The electron affinity, ionisation energy and band gap of films that contain nitrogen

For 7 films that contain nitrogen, the electron affinity, ionisation energy and band gap given below were calculated with r2SCAN+D4 using VASP. A relaxation with PBEsol preceded these calculations and supplied the crystal structures.

```
crystal            crystal structure                    film  electron affinity (eV)  ionisation energy (eV)  band gap (eV)
In2PN(100)                         –   8 Å, P at the surface                     4.3                   5.466            1.1
In4AsPN2(100)                      –  8 Å, As at the surface                     4.2                   5.409            1.2
In4SbPN2(100)                      –  8 Å, Sb at the surface                     4.0                   5.261            1.3
B10Sb2P3N5(11-20)                  –  7 Å, Sb at the surface                     3.9                   4.620            0.7
GaN(10-10)                  wurtzite                  11.0 Å                     3.9                   5.854            1.9
Ga3As2N(100)                    Imm2                   7.5 Å                     3.8                   5.469            1.6
Sr2CN2Cl2(010)                  C2/m                   8.5 Å                     1.2                   5.013            3.8
```

Of all entries, the largest electron affinity belongs to In2PN(100) (4.3 eV) and the smallest electron affinity to Sr2CN2Cl2(010) (1.2 eV). As the band gap increases, the electron affinity tends to decrease. Take In4AsPN2(100) and B10Sb2P3N5(11-20). The band gap of In4AsPN2(100) is larger, 1.2 eV against 0.7 eV, but its electron affinity, 4.2 eV, is larger than that of B10Sb2P3N5(11-20), 3.9 eV.